## Calculated net spin moment per atom and density of states near the Fermi level for films that contain titanium

We calculated the net spin moment per atom and density of states near the Fermi level of 10 films that contain titanium with WC. The calculations were run in FLEUR, and the results are collected in the table below. The crystal structures were relaxed beforehand with PBEsol, a different method from the one used for the values here.

```
crystal	crystal structure	film	net moment per atom (μB)	DOS within 0.2 eV of the Fermi level (states/eV per atom)
LuTi2Ge2Sb(100)	–	7 Å, Lu at the surface	0.13	0.82
TiVSi2(100)	–	7 Å, V at the surface	0.05	0.89
Ti5Al3Rh2(110)	–	10 Å, Rh at the surface	0.26	1.01
TiVSi(001)	–	7 Å, V at the surface	0.22	1.22
Zr3TiZnPt(100)	–	11 Å, Ti at the surface	0.15	1.28
TiAu2(001)	I4/mmm	4.2 Å	0.15	1.30
Ti6SnPb(0001)	–	10 Å, Sn at the surface	0.19	1.31
Ti6InPb(0001)	–	10 Å, In at the surface	0.25	1.32
Ti6AlPb(0001)	–	10 Å, Al at the surface	0.25	1.34
ZrTi(111)	–	10 Å, Ti at the surface	0.50	1.63
```

Of the crystals listed, ZrTi(111) has the largest net spin moment per atom, at 0.50 μB, and TiVSi2(100) has the smallest net spin moment per atom, at 0.05 μB. Broadly, the density of states near the Fermi level follows the net spin moment per atom: a larger net spin moment per atom mostly goes with a higher density of states near the Fermi level. One exception is Ti5Al3Rh2(110). Its net spin moment per atom is larger than that of Ti6SnPb(0001) (0.26 μB against 0.19 μB), yet its density of states near the Fermi level is lower (1.01 states/eV per atom against 1.31 states/eV per atom). TiVSi(001) and TiAu2(001) likewise go against the tendency. Of the two, TiVSi(001) has the larger net spin moment per atom (0.22 μB, compared with 0.15 μB for TiAu2(001)), and still its density of states near the Fermi level of 1.22 states/eV per atom is lower than the 1.30 states/eV per atom of TiAu2(001).